This screening covered 9 crystals that contain caesium. Their band gaps were computed with HSE03 in VASP and are collected in the table. All calculations start from structures previously relaxed with PBE. Mean atomic masses were not computed in this study but derived from the formulas.

```
crystal            structure  band gap (eV)  mean atomic mass (u)
Cs2GePbI6             P4/mmm          1.242                   131
CsPbBr3     cubic perovskite          2.257                   116
CsPbBr2Cl             P4/mmm          2.311                   107
Cs2GePbBr6            P4/mmm          1.547                   103
Cs3Br2Cl               P-6m2          5.227                    99
Cs5ICl4               P4/mmm          4.838                    93
Cs2GePbCl6            P4/mmm          1.890                    76
CsRbClF                 P4mm          5.965                    68
Cs2LiYCl6              Fm-3m          6.116                    57
```

Cs2LiYCl6 has the largest band gap in the set, at 6.116 eV, while the smallest band gap belongs to Cs2GePbI6, at 1.242 eV. There is a general trend for the band gap to fall as the mean atomic mass rises, although it does not hold for every crystal.

Compare CsPbBr3 and Cs2GePbBr6. The mean atomic mass of CsPbBr3 (116 u) is higher than that of Cs2GePbBr6 (103 u), but the band gap of CsPbBr3 (2.257 eV) is larger than that of Cs2GePbBr6 (1.547 eV). Averaged over the 5 crystals that contain lead, the band gap is 1.849 eV. For the remaining crystals the mean is 5.537 eV.